# Calculated mean nearest-neighbour distance and maximum zone-centre phonon frequency without LO shift for crystals that contain tin

The 11 crystals that contain tin in this table are compared by mean nearest-neighbour distance and maximum zone-centre phonon frequency without LO shift. The calculations used SevenNet-0 and were run in SevenNet.

| crystal | mean nearest-neighbour distance (Å) | max. phonon at Γ, no LO shift (cm⁻¹) |
|---|---|---|
| SrLa2Sn3O9 (P-3m1) | 2.225 | 570 |
| Sn3Bi (I-42d) | 3.113 | 103 |
| Ba3ZrSn2O9 (P4/mmm) | 2.269 | 672 |
| WSn2 (P6_422) | 2.841 | 180 |
| Ge3SnPb3C (Cm) | 2.456 | 454 |
| TaAlSn2O6 (Fm-3m) | 2.108 | 869 |
| Sn2NO (R-3m) | 2.489 | 216 |
| Si3Ge4Sn (I-42m) | 2.453 | 335 |
| LiAlSn2O6 (P4/mmm) | 2.159 | 809 |
| CdSnSe2 (P4/mmm) | 2.942 | 91 |
| Ni2CuAg3Sn2 (P-4m2) | 2.753 | 173 |

The mean nearest-neighbour distance ranges from 2.108 Å for TaAlSn2O6 to 3.113 Å for Sn3Bi. With some exceptions, the crystals with higher maximum zone-centre phonon frequencies without LO shift are those with smaller mean nearest-neighbour distances. The tendency does not hold for Sn3Bi and CdSnSe2. The maximum zone-centre phonon frequency without LO shift of Sn3Bi, 103 cm⁻¹, is higher than that of CdSnSe2, 91 cm⁻¹, but its mean nearest-neighbour distance, 3.113 Å, is larger than the 2.942 Å of CdSnSe2.